**Mean nearest-neighbour distance and lattice parameter b of crystals of space group Immm that contain silicon**

Calculated mean nearest-neighbour distance and lattice parameter b for 6 crystals of space group Immm that contain silicon. Method: PBEsol. Code: SIESTA.

\begin{tabular}{lrr}
\hline
crystal & mean nearest-neighbour distance (Å) & b (Å) \\
\hline
ZrSi2SnO8 & 1.852 & 6.372 \\
NiPt2Si6 & 2.382 & 5.673 \\
NiPd2Si6 & 2.380 & 5.883 \\
V2NiSi6 & 2.387 & 6.900 \\
Co2NiSi6 & 2.303 & 5.343 \\
NiRu2Si6 & 2.332 & 5.998 \\
\hline
\end{tabular}

V2NiSi6 has the largest lattice parameter b in the table, 6.900 Å. Co2NiSi6 has the smallest, 5.343 Å. Lattice parameter b shows no clear dependence on mean nearest-neighbour distance in these rows. Similar mean nearest-neighbour distance, different lattice parameter b: NiPt2Si6 (2.382 Å, 5.673 Å) and V2NiSi6 (2.387 Å, 6.900 Å).